Computed density of states near the Fermi level, degree of spin polarisation near the Fermi level and net spin moment per atom of selected crystals of space group Pmmm

The table below gives the density of states near the Fermi level, degree of spin polarisation near the Fermi level and net spin moment per atom of 17 crystals of space group Pmmm, calculated with LDA in GPAW 26.7.0. All geometries had been relaxed with PBEsol prior to the calculations reported here.

\begin{tabular}{lrrr}
\hline
crystal & DOS within 0.2 eV of the Fermi level (states/eV per atom) & degree of spin polarisation (\%) & net moment per atom (μB) \\
\hline
Fe2CoNi & 1.38 & 2.4 & 1.6 \\
AlFeRe2 & 0.94 & 12.1 & 0.1 \\
Co3Ni2Ru & 1.36 & 26.6 & 0.9 \\
FePd2Pt & 1.01 & 27.8 & 1.0 \\
Fe2CoPt & 1.25 & 28.5 & 1.7 \\
Fe2NiPt & 0.71 & 30.8 & 1.6 \\
FePd3 & 0.83 & 36.1 & 1.0 \\
FeCo2Pt & 1.13 & 38.9 & 1.5 \\
Fe2PdPt & 0.66 & 42.2 & 1.6 \\
FeNi2Pt & 1.13 & 48.3 & 1.0 \\
FeCoPdPt & 0.80 & 51.4 & 1.3 \\
FeNiPdPt & 0.96 & 54.4 & 1.1 \\
FeCo2Pd & 1.03 & 56.9 & 1.5 \\
FeNi3 & 1.06 & 61.1 & 1.1 \\
CoNi2Pt & 1.25 & 62.2 & 0.8 \\
Co2PdPt & 1.20 & 67.6 & 1.1 \\
CoCuPdPt & 1.46 & 68.0 & 0.6 \\
\hline
\end{tabular}

Across these entries, the net spin moment per atom and the density of states near the Fermi level vary without an evident pattern between them. The mean density of states near the Fermi level is 0.99 states/eV per atom among the 13 crystals that contain iron and 1.32 states/eV per atom among those that do not.

These results say nothing about whether each crystal can actually be made. Some are known only from calculations.